Below you'll find density of states near the Fermi level, work function and surface energy for 12 films that contain nickel. These are calculated values. I used GPAW 26.7.0 with PBE.

```
crystal	crystal structure	film	DOS within 0.2 eV of the Fermi level (states/eV per atom)	work function (eV)	surface energy (J/m²)
NiCuRu(110)	I4mm	3.7 Å	1.54	4.85	2.1
CoNiMo2(110)	Pmmm	6.5 Å	1.35	4.93	2.5
Ni4Mo(110)	I4/m	8.1 Å	1.33	4.57	2.5
VNiPd(110)	Imm2	8.6 Å	1.26	4.85	2.0
CoNiW2(110)	Pmmm	6.5 Å	1.16	5.09	2.6
Zr2NiP(010)	P2_1/m	7.3 Å	0.93	3.57	2.0
BaNiCuAs2(100)	I-4m2	8.4 Å	0.73	3.83	0.6
TaNi2(110)	I4/mmm	9.0 Å	0.63	4.69	2.1
Ni2Ge(001)	Pnma	7.3 Å	0.61	4.57	1.5
Ni3Bi4(001)	C2/m	16.6 Å	0.56	4.12	0.4
NiCu6(100)	C2/m	8.4 Å	0.45	4.54	1.5
NiPdGe2(010)	P2_1/m	5.3 Å	0.44	4.40	1.1
```

The highest density of states near the Fermi level in the table belongs to NiCuRu(110) (1.54 states/eV per atom). The lowest belongs to NiPdGe2(010) (0.44 states/eV per atom). There is a rough trend. A higher density of states near the Fermi level mostly comes with a higher surface energy. Compare NiCuRu(110) with CoNiW2(110). NiCuRu(110) has a higher density of states near the Fermi level (1.54 states/eV per atom against 1.16 states/eV per atom). Its surface energy, though, is lower: 2.1 J/m² against 2.6 J/m².